### Calculated volume per atom and formation energy for crystals of four elements

I ran PET-OMat-S calculations in UPET on 14 crystals of four elements, and the table below collects their volume per atom and formation energy. The mean atomic mass is not a calculated result. It follows directly from the formula.

```
crystal             volume per atom (Å³)  mean atomic mass (u)  formation energy (eV/atom)
PdPt5Si5Ge (Pm)                     15.2                107.91                       -0.54
Ga3In2BSb6 (Pmm2)                   29.7                 98.35                        0.03
In3SbAsP (Cmc2_1)                   25.7                 95.35                        0.00
Nb8Ni2SiSn (P422)                   17.1                 83.95                       -0.16
Ti2Ta2CN (Cmmm)                     13.3                 80.61                       -0.84
NbWCN (I-4m2)                       10.8                 75.69                       -0.25
Al4Ni8BiSb3 (Cm)                    15.1                 71.98                       -0.27
Ti3TaSi2Ge2 (Pmmm)                  15.8                 65.75                       -0.40
Ga5As2P2N (Pm)                      19.9                 57.44                       -0.25
TiVSnC (P3m1)                       17.4                 57.38                        0.09
ScGaIn2N4 (P-42m)                   14.6                 50.04                       -0.48
MgNiAsCl (P-6m2)                    21.7                 48.34                       -0.24
CoNi2RuSi8 (Cm)                     13.7                 41.84                       -0.38
Sc4Al3InN8 (C2/m)                   10.6                 30.48                       -1.34
```

Crystals with a larger volume per atom mostly have a higher formation energy as well, though not in every case. Compare PdPt5Si5Ge with NbWCN: PdPt5Si5Ge has the larger volume per atom (15.2 Å³ versus 10.8 Å³), but a formation energy (-0.54 eV/atom) that is lower than that of NbWCN (-0.25 eV/atom). Of all entries, Ga3In2BSb6 shows the largest volume per atom, 29.7 Å³. At the other end is Sc4Al3InN8, with 10.6 Å³.